## Effective hole mass and band gap in crystals that contain sulfur

None of the numbers in this table were measured. They are the effective hole mass and band gap of 10 crystals that contain sulfur, computed with r2SCAN+D3(BJ)-ATM+SOC in the unnamed code.

| crystal | hole mass (mₑ) | band gap (eV) |
|---|---|---|
| In4Te2SeS (P3m1) | 0.143 | 0.302 |
| Al4Te2SeS (P3m1) | 0.314 | 1.142 |
| InS (R-3m) | 0.345 | 1.194 |
| PtS2 (CdI2 type) | 0.619 | 0.953 |
| PtSn3S8 (P-3m1) | 0.673 | 1.698 |
| W3MoS8 (P-6m2) | 0.717 | 0.931 |
| PtSnS4 (P2/m) | 1.022 | 1.339 |
| Pt3SnS8 (P-3m1) | 1.275 | 1.199 |
| SnS2 (CdI2 type) | 1.324 | 1.817 |
| H4CSN2 (Pmc2_1) | 1.609 | 3.710 |

Crystals with a larger effective hole mass tend to have a larger band gap as well. The tendency does not hold everywhere. Compared with InS, W3MoS8 has a larger effective hole mass (0.717 mₑ against 0.345 mₑ) but a smaller band gap (0.931 eV against 1.194 eV). Of all the crystals in the table, H4CSN2 has the largest effective hole mass, at 1.609 mₑ, and In4Te2SeS has the smallest, at 0.143 mₑ. If we separate the 4 crystals that contain tin from the rest, the mean effective hole mass comes to 1.074 mₑ for that group and 0.624 mₑ for the others.